**Computed gap between filled and empty levels and maximum atomic spin moment of point defects in crystals that contain oxygen**

For 13 point defects in crystals that contain oxygen we compute the gap between filled and empty levels and maximum atomic spin moment with RPBE in VASP 6.6.1. The table gives the values. Before these calculations, we relax the crystal structures with PBE.

| crystal | crystal structure | defect | gap between filled and empty levels (eV) | max. spin moment of an atom (μB) |
|---|---|---|---|---|
| Al2P3H3O9 | P6_3/m | Cl-doped, cell of 34 atoms | 1.23 | 0.3 |
| Sc2O3 | R-3c | As-doped, cell of 40 atoms | 0.75 | 0.3 |
| ZnRh2O4 | spinel | Rh-on-Zn antisite, cell of 56 atoms | 0.53 | 1.8 |
| Al3InO6 | R3 | 8.33% N | 0.48 | 0.5 |
| Zr3HfO8 | Pmm2 | Nb-doped, cell of 48 atoms | 0.32 | 0.7 |
| KNbO3 | P4mm | Nb vacancy, cell of 29 atoms | 0.05 | 0.8 |
| Si2GeO6 | C2 | Ga-doped, cell of 36 atoms | 0.04 | 0.2 |
| Ba2ScTaO6 | Amm2 | 16.7% P | 0.00 | 0.3 |
| ZrHf3O8 | P2/m | Hf vacancy (site 2 of 2), cell of 23 atoms | 0.00 | 0.6 |
| NaAlO2 | R-3m | Na-on-Al antisite, +1.2% biaxial strain in the (0001) plane, cell of 28 atoms | 0.00 | 0.2 |
| LuScSi2O7 | C2 | Ca-doped, cell of 44 atoms | 0.00 | 0.1 |
| WO3 | ReO3 type | N-doped, cell of 32 atoms | 0.00 | 0.5 |
| Li2PNO6 | R32 | 25% Pt | 0.00 | 0.9 |

Comparing the maximum atomic spin moment with the gap between filled and empty levels, we see no consistent pattern.